## A look at maximum gap near the Fermi level, change in volume per atom and distance to the site's neighbours across point defects in crystals that contain indium

This table lists maximum gap near the Fermi level, change in volume per atom and distance to the site's neighbours for 11 point defects in crystals that contain indium, all calculated with r2SCAN in VASP.

<table>
<tr><th>crystal</th><th>crystal structure</th><th>defect</th><th>max. gap near the Fermi level (eV)</th><th>change in volume (%)</th><th>mean distance to neighbours (Å)</th></tr>
<tr><td>InAlN2</td><td>Cm</td><td>16.7% Si</td><td>1.4</td><td>−0.3</td><td>1.80</td></tr>
<tr><td>Sc2GaInO6</td><td>R3</td><td>Si-doped, cell of 40 atoms</td><td>3.6</td><td>−0.2</td><td>1.84</td></tr>
<tr><td>In2O3</td><td>R-3c</td><td>Ge-doped, cell of 30 atoms</td><td>1.4</td><td>−1.3</td><td>1.97</td></tr>
<tr><td>Al3InN4</td><td>P-43m</td><td>Sn-doped, cell of 32 atoms</td><td>2.8</td><td>0.6</td><td>2.07</td></tr>
<tr><td>Sc4InN5</td><td>R-3m</td><td>20% O</td><td>1.1</td><td>−0.6</td><td>2.29</td></tr>
<tr><td>Sc2GaIn2N5</td><td>R3m</td><td>20% C</td><td>0.3</td><td>2.4</td><td>2.34</td></tr>
<tr><td>In4AsP3</td><td>R3m</td><td>Al-doped, cell of 32 atoms</td><td>0.8</td><td>−1.4</td><td>2.42</td></tr>
<tr><td>GaIn2As3</td><td>Imm2</td><td>Ge-doped, cell of 30 atoms</td><td>0.2</td><td>0.1</td><td>2.54</td></tr>
<tr><td>AlIn3As2P2</td><td>Pmm2</td><td>Si-doped, cell of 32 atoms</td><td>0.9</td><td>0.5</td><td>2.55</td></tr>
<tr><td>Al2In3As5</td><td>Imm2</td><td>Mg-doped, cell of 30 atoms</td><td>0.9</td><td>−0.5</td><td>2.57</td></tr>
<tr><td>Al2GaIn2Sb5</td><td>Imm2</td><td>Sn-doped, cell of 30 atoms</td><td>0.5</td><td>1.1</td><td>2.87</td></tr>
</table>

Si-doped Sc2GaInO6 has the largest maximum gap near the Fermi level here, 3.6 eV. At the other end is Ge-doped GaIn2As3, with 0.2 eV. Crystals with a larger distance to the site's neighbours mostly have a smaller maximum gap near the Fermi level. One exception is Mg-doped Al2In3As5 against Sc2GaIn2N5 with 20% C: Mg-doped Al2In3As5 has the larger distance to the site's neighbours (2.57 Å versus 2.34 Å), but its maximum gap near the Fermi level is larger, 0.9 eV versus 0.3 eV. Compare Sn-doped Al2GaIn2Sb5 with Ge-doped GaIn2As3 as well: Sn-doped Al2GaIn2Sb5 has a larger distance to the site's neighbours, 2.87 Å against 2.54 Å, and still its maximum gap near the Fermi level of 0.5 eV is larger than the 0.2 eV we get for Ge-doped GaIn2As3.